### Volume per atom, elastic constant C44 and elastic constant C12 of crystals with the zinc-blende structure

Below are volume per atom, elastic constant C44 and elastic constant C12 for 11 crystals with the zinc-blende structure. They come from calculations with SevenNet-l3i5+D3(BJ), carried out in SevenNet.

| crystal | volume per atom (Å³) | C44 (GPa) | C12 (GPa) |
|---|---|---|---|
| BeSe | 16.76 | 55 | 67.47 |
| HgSe | 29.66 | 16 | 44.38 |
| InAs | 28.62 | 25 | 44.93 |
| InN | 15.86 | 69 | 112.15 |
| CdSe | 28.73 | 18 | 44.57 |
| BAs | 13.59 | 70 | 100.20 |
| AlAs | 22.78 | 41 | 60.72 |
| GaAs | 22.94 | 36 | 53.75 |
| GaN | 11.53 | 134 | 146.65 |
| ZnSe | 22.73 | 32 | 58.52 |
| MgSe | 25.91 | 23 | 40.99 |

In most pairs of crystals, the one with the larger volume per atom has the lower elastic constant C44. The tendency does not hold for InAs and MgSe. Although InAs has the larger volume per atom, 28.62 Å³ compared with 25.91 Å³, its elastic constant C44 of 25 GPa is higher than the 23 GPa of MgSe. For ZnSe 22.73 Å³, CdSe 28.73 Å³, HgSe 29.66 Å³, only one element changes, moving down a group, and the volume per atom rises throughout. Taking the 5 crystals that contain selenium separately, their mean volume per atom comes to 24.76 Å³, while the others average 19.22 Å³. HgSe has the largest volume per atom here, at 29.66 Å³, and GaN the smallest, at 11.53 Å³.